## Calculated volume per atom and Fermi velocity for crystals of space group P4/nmm

For 16 crystals of space group P4/nmm I calculated the volume per atom and Fermi velocity with PBEsol, using Quantum ESPRESSO 7.5, and collected the results in the table below.

| crystal | volume per atom (Å³) | mean Fermi velocity (×10⁵ m/s) |
|---|---|---|
| TiNi | 13.143 | 2.0 |
| LiZr | 20.911 | 2.5 |
| TiPd | 15.317 | 2.7 |
| TiRh | 14.979 | 3.0 |
| TiPt | 15.654 | 3.2 |
| TiRu | 14.530 | 3.3 |
| NiRu | 11.945 | 3.5 |
| TiCd | 18.131 | 3.6 |
| CuMo | 13.588 | 4.0 |
| AgMo | 16.180 | 4.1 |
| TiGe | 15.927 | 4.4 |
| PdRu | 13.961 | 4.6 |
| ZrS | 17.270 | 5.7 |
| GaBi | 25.702 | 6.1 |
| AlAg | 16.249 | 8.8 |
| CuAg | 14.002 | 10.9 |

The highest Fermi velocity in the table belongs to CuAg (10.9 ×10⁵ m/s). The lowest belongs to TiNi (2.0 ×10⁵ m/s). There is no clear trend linking Fermi velocity and volume per atom among the entries here. The Fermi velocity climbs step by step along TiNi 2.0 ×10⁵ m/s, TiPd 2.7 ×10⁵ m/s, TiPt 3.2 ×10⁵ m/s, where only one element changes down a single group. The mean Fermi velocity is 7.9 ×10⁵ m/s for the 3 crystals that contain silver and 3.7 ×10⁵ m/s for all the others.